# Computed values for boron-doped crystals: change in volume per atom and distance to the site's neighbours

This table lists the change in volume per atom and distance to the site's neighbours of 15 boron-doped crystals. All values were calculated with MACE-MPA-0+D3(BJ) in MACE.

```
crystal     crystal structure                                                            defect  change in volume (%)  mean distance to neighbours (Å)
CaGeN2                  I-42d                                         B-doped, cell of 32 atoms                -2.854                             1.61
SiGeO4                    I-4                                         B-doped, cell of 30 atoms                -5.339                             1.48
CsCSN                    Pnma                                         B-doped, cell of 32 atoms                 1.114                             1.31
Mg2TiSiO6                  R3                                         B-doped, cell of 40 atoms                 2.155                             2.13
Si2GeN4                    Cc                                         B-doped, cell of 28 atoms                -2.908                             1.61
InSe                    P-6m2                                         B-doped, cell of 32 atoms                -1.472                             2.22
SiO2                   P6_322                                         B-doped, cell of 36 atoms                -3.782                             1.46
C                        Ia-3                                         B-doped, cell of 32 atoms                 0.389                             1.63
SnS2                CdI2 type                                         B-doped, cell of 27 atoms                -2.250                             2.36
SiC                       R3m  B-doped, +2% biaxial strain in the (111) plane, cell of 32 atoms                -0.767                             1.79
Ti3Si3N8                  P-6                                         B-doped, cell of 42 atoms                -1.682                             1.61
LiC                      Immm                                         B-doped, cell of 32 atoms                 1.529                             1.38
Si2Ge3SnN8                 Pm                                         B-doped, cell of 28 atoms                -4.322                             1.58
MgSiN2                 Pna2_1                                         B-doped, cell of 32 atoms                -2.435                             1.62
TiC               zinc blende                                         B-doped, cell of 32 atoms                 0.957                             2.13
```

In this set, B-doped SnS2 has the largest distance to the site's neighbours: 2.36 Å. B-doped CsCSN lies at the other end, with 1.31 Å. In this table, knowing the change in volume per atom of a crystal tells you little about its distance to the site's neighbours. The two are not clearly linked. Now group the crystals. Take the 3 that contain titanium. Their distance to the site's neighbours averages 1.96 Å. For the rest, the average is 1.67 Å.